This table gives 15 crystals of space group C2/m that contain nitrogen with their formation energy, density of states near the Fermi level and lattice parameter a, calculated in Quantum ESPRESSO 7.5 with PBE.

| crystal | formation energy (eV/atom) | DOS within 0.2 eV of the Fermi level (states/eV per atom) | a (Å) |
|---|---|---|---|
| Zr2TiNbN4 | −1.55 | 0.39 | 10.4108 |
| ZrTi3N4 | −1.71 | 0.42 | 10.1698 |
| ZrTiNb2N4 | −1.39 | 0.34 | 10.3982 |
| Ta2CN | −0.81 | 0.31 | 10.4245 |
| Zr4HfN5 | −1.75 | 0.34 | 10.7743 |
| ZrHfN2 | −1.75 | 0.32 | 10.7119 |
| Ti5C2N3 | −1.44 | 0.35 | 10.0495 |
| Zr2Ti3N5 | −1.70 | 0.42 | 10.3284 |
| Hf2CN | −1.42 | 0.23 | 10.7796 |
| Zr3Ti2N5 | −1.70 | 0.41 | 9.9727 |
| Zr4TiN5 | −1.73 | 0.38 | 10.6437 |
| HfTi3N4 | −1.72 | 0.42 | 10.1275 |
| Zr5C2N3 | −1.47 | 0.25 | 10.8744 |
| Zr2CN | −1.39 | 0.26 | 10.9258 |
| Hf3NbN4 | −1.57 | 0.33 | 10.5373 |

Zr4HfN5 and Hf2CN differ little in lattice parameter a, 10.7743 Å against 10.7796 Å, yet clearly in density of states near the Fermi level, 0.34 states/eV per atom against 0.23 states/eV per atom. On the whole, density of states near the Fermi level runs against lattice parameter a: the larger the lattice parameter a, the lower the density of states near the Fermi level, with exceptions. Compare Zr4HfN5 and Ta2CN. Zr4HfN5 has a larger lattice parameter a (10.7743 Å vs 10.4245 Å), but its density of states near the Fermi level is higher: 0.34 states/eV per atom vs 0.31 states/eV per atom. The same holds for Zr2Ti3N5 and Ti5C2N3, with 10.3284 Å and 10.0495 Å for lattice parameter a, and 0.42 states/eV per atom and 0.35 states/eV per atom for density of states near the Fermi level. So Zr2Ti3N5 combines the larger lattice parameter a with the higher density of states near the Fermi level.